## Formation energy, density and mean nearest-neighbour distance across crystals that contain copper

11 crystals that contain copper listed. Their formation energy, density and mean nearest-neighbour distance were calculated with PET-OMat-S, run in UPET.

```
crystal,structure,formation energy (eV/atom),density (g/cm³),mean nearest-neighbour distance (Å)
BaCu2S2,I4/mmm,-0.9253,5.634,2.579
Al3NiCuRh,Cmcm,-0.4860,6.378,2.482
BaCuSn3,I4mm,-0.3953,6.707,2.874
Al6CoCu2Ag,P3m1,-0.2425,4.957,2.445
Cu2HgGeTe4,I-42m,-0.1251,6.394,2.638
In3NiCu,P3m1,-0.0704,8.185,2.661
CuAu,P4/mmm,-0.0664,14.533,2.708
AlNi2Cu3,Pm,-0.0585,7.815,2.499
Cu3Sn,P6_3/mmc,-0.0054,8.858,2.638
Cu4Ru,R-3m,0.1248,9.532,2.562
CoCu2Sn,P4mm,0.1407,9.006,2.553
```

Formation energy runs from -0.9253 eV/atom for BaCu2S2 up to 0.1407 eV/atom for CoCu2Sn. Most crystals here follow one pattern. The higher the formation energy, the higher the density. A few break it. Not all pairs follow. For Al6CoCu2Ag, formation energy is -0.2425 eV/atom and density is 4.957 g/cm³. For Al3NiCuRh, formation energy is -0.4860 eV/atom and density is 6.378 g/cm³. So the higher formation energy comes with the lower density here.